### Results for lattice parameter a, density of states near the Fermi level and formation energy of crystals of space group P4mm

For 14 crystals of space group P4mm, the lattice parameter a, density of states near the Fermi level and formation energy were calculated with AM05 using VASP, and the values are given below.

| crystal | a (Å) | DOS within 0.2 eV of the Fermi level (states/eV per atom) | formation energy (eV/atom) |
|---|---|---|---|
| CoNiCu3Pt | 2.6200 | 1.1 | 0.08 |
| CoNiPtRu3 | 2.6234 | 1.4 | 0.15 |
| Fe3CoNiPt | 2.6404 | 1.0 | −0.04 |
| AlNiRuMo | 2.8003 | 0.7 | −0.30 |
| IrRuSiGe | 2.8936 | 0.5 | −0.40 |
| Mn3CoNiPt | 2.9173 | 0.7 | −0.03 |
| NbAlNiRu | 2.9661 | 0.9 | −0.39 |
| TaAlNiRu | 2.9898 | 0.8 | −0.44 |
| TiAlNiRu | 3.0343 | 0.4 | −0.65 |
| TiIrRuGe | 3.1269 | 0.8 | −0.51 |
| TiTaW2 | 3.1476 | 1.1 | −0.01 |
| TiTaNb2 | 3.2660 | 1.6 | 0.04 |
| MnFeCo3Ni3 | 3.4771 | 1.2 | 0.00 |
| FeCo3Ni3Pt | 3.5471 | 1.0 | −0.04 |

Across these crystals, the formation energy gives no clear indication of the lattice parameter a. The lattice parameter a ranges from 2.6200 Å for CoNiCu3Pt to 3.5471 Å for FeCo3Ni3Pt. These calculations do not establish that all of the crystals can be made. Some of them exist only on paper.